Listed below are the calculated minimum optical phonon frequency, volume per atom, Debye temperature and shear modulus of 10 crystals that contain lead. All values come from PET-OMat-S calculations carried out in UPET.

```
crystal               min. optical phonon at Γ (cm⁻¹)  volume per atom (Å³)  elastic Debye temperature (K)  shear modulus (GPa)
Cr2PbAs2H2O10 (C2/m)                             50.9                  12.0                         423.80                43.46
CaPbH4 (Pmn2_1)                                  26.1                  13.1                         272.20                19.91
ZnWPb2O6 (Fm-3m)                               -144.7                  13.3                         294.45                40.99
ZrCu2PbS4 (Pm)                                   36.3                  20.3                         281.69                30.34
Sc2SiPb (Pmn2_1)                                 58.7                  22.1                         297.92                38.98
Si4Pb (R3m)                                      30.8                  24.0                         320.24                34.38
NiPb2 (Pnnm)                                     35.8                  24.1                         149.72                18.20
AlPbAsSe (P4/mmm)                              -112.2                  24.5                         236.31                28.10
CdPb2Se3 (Immm)                                 -41.1                  27.9                         179.31                20.18
La5Pb3Br (P6_3/mcm)                              31.8                  32.6                         186.30                25.49
```

The table shows a tendency for the shear modulus to be higher in crystals whose Debye temperature is higher. The tendency does not hold for every pair. For CaPbH4, the Debye temperature is higher than for La5Pb3Br (272.20 K and 186.30 K), but the shear modulus is lower (19.91 GPa and 25.49 GPa). The tendency is also not followed by Si4Pb relative to ZnWPb2O6. At 320.24 K, the Debye temperature of Si4Pb is higher than that of ZnWPb2O6 (294.45 K), whereas the shear modulus of Si4Pb, at 34.38 GPa, is lower than that of ZnWPb2O6, at 40.99 GPa. The highest Debye temperature in the table belongs to Cr2PbAs2H2O10, at 423.80 K, and the lowest to NiPb2, at 149.72 K. A remark on the table: any negative phonon frequency represents an imaginary one. The structure in question is therefore not stable as given.